## Maximum gap near the Fermi level and distance to the site's neighbours across arsenic-doped crystals that contain germanium

The maximum gap near the Fermi level and distance to the site's neighbours below are computed values. We got them with PBEsol in GPAW, for 6 arsenic-doped crystals that contain germanium.

| crystal | crystal structure | defect | max. gap near the Fermi level (eV) | mean distance to neighbours (Å) |
|---|---|---|---|---|
| GeSn3O8 | Immm | As-doped, cell of 24 atoms | 0.271 | 2.23 |
| Si3GeC4 | P3m1 | As-doped, cell of 32 atoms | 0.582 | 2.24 |
| Si3Ge | P-4m2 | As-doped, cell of 32 atoms | 0.278 | 2.43 |
| Si7Ge3 | R3m | As-doped, cell of 30 atoms | 0.305 | 2.46 |
| SiGe2 | Imma | As-doped, cell of 30 atoms | 0.376 | 2.49 |
| SiGe3 | R3m | As-doped, cell of 28 atoms | 0.250 | 2.52 |

The maximum gap near the Fermi level runs from 0.250 eV for As-doped SiGe3 up to 0.582 eV for As-doped Si3GeC4. Compare the distance to the site's neighbours with the maximum gap near the Fermi level. There's no clear pattern in this table.